The table below lists the basal-plane product of resistivity and mean free path and mean nearest-neighbour distance of 10 crystals of space group P-3m1, all of which were calculated with PBEsol in the unnamed plane-wave code.

```
crystal     basal-plane product of resistivity and mean free path (×10⁻¹⁶ Ω m²)  mean nearest-neighbour distance (Å)
IrMo                                                                        5.9                               2.6646
Nb2W                                                                        6.0                               2.7890
TiAl2                                                                       6.9                               2.8129
LiTiO2                                                                      7.7                               2.0637
In3Ag                                                                       8.2                               3.0198
Ag3Sb                                                                       8.8                               2.8729
NiAuSn2                                                                     9.1                               2.6235
InAuPd2Sn2                                                                 10.1                               2.7907
Zn2CdSb2                                                                   18.5                               2.7809
Hf2CN                                                                      21.5                               2.2756
```

No evident connection between the mean nearest-neighbour distance and the basal-plane product of resistivity and mean free path can be read from the table. The mean nearest-neighbour distance spans a range from 2.0637 Å for LiTiO2 up to 3.0198 Å for In3Ag. Although the mean nearest-neighbour distance is almost identical for Nb2W (2.7890 Å) and Zn2CdSb2 (2.7809 Å), their basal-plane product of resistivity and mean free path differs markedly, at 6.0 ×10⁻¹⁶ Ω m² against 18.5 ×10⁻¹⁶ Ω m².